## Films with (10-10) faces and their mean nearest-neighbour distance and surface energy

This section treats 13 films with (10-10) faces. The table gives their mean nearest-neighbour distance and surface energy, each computed with MEAM in LAMMPS 22 Jul 2025.

| crystal | crystal structure | film | mean nearest-neighbour distance (Å) | surface energy (J/m²) |
|---|---|---|---|---|
| LiMg2(10-10) | R32 | 9.5 Å | 2.95 | 0.666 |
| CaMg2(10-10) | P6_3/mmc | 16.1 Å | 3.20 | 0.686 |
| Pd(10-10) | hcp | 7.1 Å | 2.65 | 1.321 |
| NiPd(10-10) | R-3m | 4.6 Å | 2.48 | 1.533 |
| NiCu(10-10) | R-3m | 6.4 Å | 2.47 | 1.585 |
| CoCu(10-10) | P-3m1 | 8.6 Å | 2.47 | 1.594 |
| Pt(10-10) | hcp | 12.0 Å | 2.67 | 1.657 |
| FePd(10-10) | R-3m | 3.9 Å | 2.55 | 1.902 |
| Zr(10-10) | hcp | 13.8 Å | 3.15 | 2.158 |
| Ti(10-10) | hcp | 15.1 Å | 2.86 | 2.306 |
| CoPt(10-10) | R-3m | 5.5 Å | 2.53 | 2.421 |
| FePt(10-10) | R-3m | 4.7 Å | 2.55 | 2.525 |
| Ir(10-10) | hcp | 11.9 Å | 2.71 | 2.863 |

We find no clear connection between the mean nearest-neighbour distance and the surface energy of these crystals.